We calculated the heat capacity at 300 K, volume per atom and c-axis thermal expansion coefficient at 300 K for 6 crystals of two elements and collected the results in the table below. The method was PBEsol, and the program was VASP.

<table>
<tr><th>crystal</th><th>structure</th><th>isobaric heat capacity at 300 K (J/(K·mol of atoms))</th><th>volume per atom (Å³)</th><th>c-axis thermal expansion coefficient at 300 K (×10⁻⁶/K)</th></tr>
<tr><td>Li3Al2</td><td>R-3m</td><td>22.1</td><td>15.871</td><td>30</td></tr>
<tr><td>SrGa2</td><td>P6/mmm</td><td>24.9</td><td>24.995</td><td>19</td></tr>
<tr><td>SiO2</td><td>P4_12_12</td><td>15.4</td><td>14.931</td><td>46</td></tr>
<tr><td>MoSi2</td><td>I4/mmm</td><td>21.4</td><td>13.285</td><td>8</td></tr>
<tr><td>InAs</td><td>wurtzite</td><td>23.8</td><td>28.265</td><td>5</td></tr>
<tr><td>Mg2Ge</td><td>P4/nmm</td><td>24.4</td><td>20.215</td><td>13</td></tr>
</table>

The largest volume per atom in the table belonged to InAs, with 28.265 Å³, and the smallest to MoSi2, with 13.285 Å³. The volume per atom and the heat capacity at 300 K tended to move together. Crystals whose volume per atom was larger mostly had a heat capacity at 300 K that was higher. The trend breaks for SiO2 and MoSi2. Although the volume per atom of SiO2 is larger (14.931 Å³, compared with 13.285 Å³ for MoSi2), the heat capacity at 300 K of SiO2 is lower (15.4 J/(K·mol of atoms), compared with 21.4 J/(K·mol of atoms)).